Films that contain aluminium: calculated electron affinity, band gap and ionisation energy

This table gathers calculated values of electron affinity, band gap and ionisation energy for 8 films that contain aluminium. The calculations used r2SCAN+D3(BJ) and were run in GPAW. Before the calculations, the structures were relaxed using r2SCAN.

```
crystal,crystal structure,film,electron affinity (eV),band gap (eV),ionisation energy (eV)
AlGa2SbAs2(100),I-4m2,8.2 Å,3.97,1.046,5.016
AlGaPN(11-20),P3m1,8.7 Å,4.09,1.099,5.192
AlIn2As3(100),I-4m2,10.5 Å,4.11,1.090,5.198
AlGa2As2P(010),Imm2,7.9 Å,4.06,1.414,5.476
AlGa4As5(010),Cm,4.0 Å,3.59,2.008,5.597
Al3As2P(11-20),P3m1,9.9 Å,4.48,1.229,5.713
AlGaInP3(010),Cm,7.9 Å,4.02,1.711,5.727
AlP(10-10),wurtzite,13.4 Å,3.82,2.091,5.907
```

The band gap and the ionisation energy broadly rise together: where the band gap is larger, the ionisation energy is mostly higher. Compare AlGaPN(11-20) and AlIn2As3(100): the band gap is larger for AlGaPN(11-20) (1.099 eV against 1.090 eV), while the ionisation energy of AlGaPN(11-20) is lower (5.192 eV against 5.198 eV).